The table lists the calculated band gap, formation energy, density and effective hole mass of 9 crystals of space group C2/m that contain oxygen, obtained at the PBEsol level with VASP 6.6.1.

```
crystal     band gap (eV)  formation energy (eV/atom)  density (g/cm³)  hole mass (mₑ)
LiAu7O4               0.4                       -0.16             12.2             0.2
TaNO                  2.2                       -2.00              8.7             1.1
HfTiSn2O8             2.0                       -2.57              6.9             1.7
HfTi3O8               1.9                       -3.25              5.7             2.6
Li2CrCoO4             0.7                       -1.86              4.8             2.7
V2ZnCdO7              2.1                       -2.04              4.6             2.3
BaSrO4                2.4                       -1.92              4.2             1.9
Ca2Ti2MnO8            1.8                       -2.94              3.9             3.0
NaLi3Cr2O8            2.5                       -2.04              2.9             2.5
```

Where the density was higher, the effective hole mass was usually smaller. One exception was HfTi3O8 compared with BaSrO4. Its density was higher, at 5.7 g/cm³ versus 4.2 g/cm³, but its effective hole mass, at 2.6 mₑ, was larger than the 1.9 mₑ of BaSrO4. Among these crystals, Ca2Ti2MnO8 had the largest effective hole mass, at 3.0 mₑ, and LiAu7O4 the smallest, at 0.2 mₑ.